Using VASP with LAK, we computed the band gap, ionisation energy and electron affinity of 12 films that contain selenium. The table gives the values. Structure relaxation had been done in advance, with PBEsol.

```
crystal          crystal structure                    film  band gap (eV)  ionisation energy (eV)  electron affinity (eV)
Sn3Se2S(10-10)               P-3m1                  14.4 Å            0.5                    4.36                    3.85
NbSeBr(001)                  F-43m                  10.3 Å            0.6                    4.80                    4.25
BiSbTe2Se(010)                  Cm                   8.5 Å            0.6                    4.76                    4.13
ZnHg4Se5(11-20)                R3m                   8.5 Å            1.1                    5.59                    4.48
LaCuSeO(100)                P4/nmm                   6.0 Å            1.1                    3.31                    2.17
ZrHfSe4(100)                 I-4m2                   5.3 Å            1.3                    6.11                    4.83
YHSe(11-20)                  P-6m2                   5.7 Å            1.6                    4.63                    3.05
Zn5TeSeS3(100)                Imm2                   5.9 Å            1.8                    5.25                    3.44
Be4CdSe5(100)                I-4m2                   7.4 Å            2.3                    5.39                    3.13
ZnCdTeSe(11-20)               P3m1                   6.4 Å            2.3                    5.74                    3.44
Cd2SeS(11-20)                 P3m1                   4.2 Å            2.7                    6.29                    3.60
Si2SeO3(0001)                    –  7 Å, Se at the surface            2.9                    6.79                    3.87
```

As a tendency, a larger band gap went with a higher ionisation energy in this table. Be4CdSe5(100) and ZrHfSe4(100) went against the tendency. The band gap was larger for Be4CdSe5(100) (2.3 eV) than for ZrHfSe4(100) (1.3 eV), while the ionisation energy of Be4CdSe5(100) (5.39 eV) was lower than that of ZrHfSe4(100) (6.11 eV). Another case that did not fit was YHSe(11-20) compared with ZnHg4Se5(11-20). With 1.6 eV, YHSe(11-20) had the larger band gap of the two (ZnHg4Se5(11-20): 1.1 eV). Its ionisation energy, however, was lower, with 4.63 eV for YHSe(11-20) and 5.59 eV for ZnHg4Se5(11-20). The band gap ranged from 0.5 eV for Sn3Se2S(10-10) to 2.9 eV for Si2SeO3(0001). Averaged over the 3 crystals that contain cadmium, the band gap was 2.4 eV. For the remaining crystals the mean was 1.3 eV.